## Formation energy, volume per atom and density of crystals of space group P3m1

The table below lists the formation energy, volume per atom and density of 17 crystals of space group P3m1, as calculated with rVV10 in the unnamed plane-wave code. The mean atomic mass is taken from the chemical formula and does not depend on the calculations.

| crystal | formation energy (eV/atom) | mean atomic mass (u) | volume per atom (Å³) | density (g/cm³) |
|---|---|---|---|---|
| Si2GeC3 | 0.4876 | 27.47 | 12.191 | 3.7 |
| MgZn2Hg3O6 | -1.0893 | 71.07 | 14.994 | 7.9 |
| ZnGe2SnO5 | -1.2628 | 45.48 | 15.067 | 5.0 |
| CdGe2SnO5 | -1.1010 | 50.71 | 15.077 | 5.6 |
| Sc5InSbN5 | -1.2825 | 44.28 | 16.990 | 4.3 |
| Pd4SeS7 | -0.3018 | 60.76 | 18.617 | 5.4 |
| Al4In2Sb3N3 | -0.2696 | 62.07 | 19.733 | 5.2 |
| Mo2TeS3 | -0.7203 | 69.28 | 20.291 | 5.7 |
| Ga2GeSb2S7 | -0.4533 | 56.67 | 22.065 | 4.3 |
| Sc4In2Sb3N3 | -0.6166 | 68.06 | 22.277 | 5.1 |
| WMo2Te2Se2S2 | -0.4922 | 94.78 | 22.500 | 7.0 |
| ZrWSe3S | -0.8272 | 90.67 | 22.855 | 6.6 |
| W3Te2Se4 | -0.0615 | 124.73 | 23.128 | 9.0 |
| ScGeSnSbSeS4 | -0.7985 | 62.81 | 23.764 | 4.4 |
| GeBi3SbS7 | -0.4440 | 87.15 | 25.502 | 5.7 |
| In3GeBiTe7 | -0.2017 | 126.61 | 32.578 | 6.5 |
| Ga2SbI | -0.2016 | 97.03 | 35.625 | 4.5 |

Looking at the density column, W3Te2Se4 stands at the top with 9.0 g/cm³, whereas Si2GeC3, at 3.7 g/cm³, has the lowest density of the table. The two properties tend to move together: where the density is higher, the mean atomic mass is usually higher too. The tendency does not hold for CdGe2SnO5 and Ga2SbI. Here the crystal with the higher density is CdGe2SnO5 (5.6 g/cm³ against 4.5 g/cm³), but the mean atomic mass of CdGe2SnO5 (50.71 u) is lower than that of Ga2SbI (97.03 u). Density is the mean atomic mass divided by the volume per atom, so a crystal with heavier atoms can still be less dense if each atom has enough room. This is the case for Ga2SbI: its volume per atom is 35.625 Å³, while that of CdGe2SnO5 is 15.077 Å³. If the crystals that contain tungsten are taken separately, their 3 values of density average 7.5 g/cm³, whereas the others average 5.2 g/cm³.